The table below lists the elastic constant C33 and lattice parameter c of 9 crystals of space group I-4 that contain selenium. All values were calculated with PBE in the unnamed code.

\begin{tabular}{lrr}
\hline
crystal & C33 (GPa) & c (Å) \\
\hline
K2CdSiSe4 & 19.1 & 8.7731 \\
GaAuGeSe4 & 51.5 & 10.8705 \\
Ga2CdSe4 & 47.8 & 10.9806 \\
ZnAl2Se4 & 60.8 & 10.9829 \\
ZnAlGaSe4 & 60.9 & 11.0626 \\
AlGaAg2Se4 & 62.5 & 11.1877 \\
Li2CdSiSe4 & 46.1 & 11.2080 \\
ZnAlInSe4 & 51.2 & 11.6350 \\
In2CdSe4 & 37.5 & 11.7955 \\
\hline
\end{tabular}

In the present set, the lattice parameter c offers no clear indication of the elastic constant C33. The largest lattice parameter c in the table belongs to In2CdSe4, with 11.7955 Å. The smallest lattice parameter c is that of K2CdSiSe4, with 8.7731 Å.